Films with (110) faces that contain fluorine: band gap and surface energy

Listed below are 13 films with (110) faces that contain fluorine. For each, the band gap and surface energy were obtained by calculation with r2SCAN in the unnamed code.

```
crystal	crystal structure	film	band gap (eV)	surface energy (J/m²)
HfNF(110)	half-Heusler	16.3 Å	3.598	1.20
Li2VO2F(110)	C2/m	7.9 Å	0.639	1.16
LiF(110)	rock salt	10.1 Å	6.948	0.94
La2SeNF(110)	C2/m	15.1 Å	2.407	0.91
SrF2(110)	fluorite	6.1 Å	6.061	0.67
SrGeF6(110)	Fm-3m	14.9 Å	5.730	0.58
K2NaAlF6(110)	Fm-3m	5.7 Å	6.335	0.58
Cs3AlF6(110)	Fm-3m	9.8 Å	5.756	0.33
Cs2YAgF6(110)	Fm-3m	6.6 Å	3.645	0.31
K2SiF6(110)	Fm-3m	8.6 Å	7.857	0.23
Cs2TlMoF6(110)	Fm-3m	13.5 Å	1.746	0.22
Cs2SiF6(110)	Fm-3m	6.3 Å	7.401	0.18
Cs2PtH3F3(110)	Fmm2	6.2 Å	3.219	0.17
```

A relation between the surface energy and the band gap is not apparent from these data. The band gap ranges from 0.639 eV for Li2VO2F(110) to 7.857 eV for K2SiF6(110).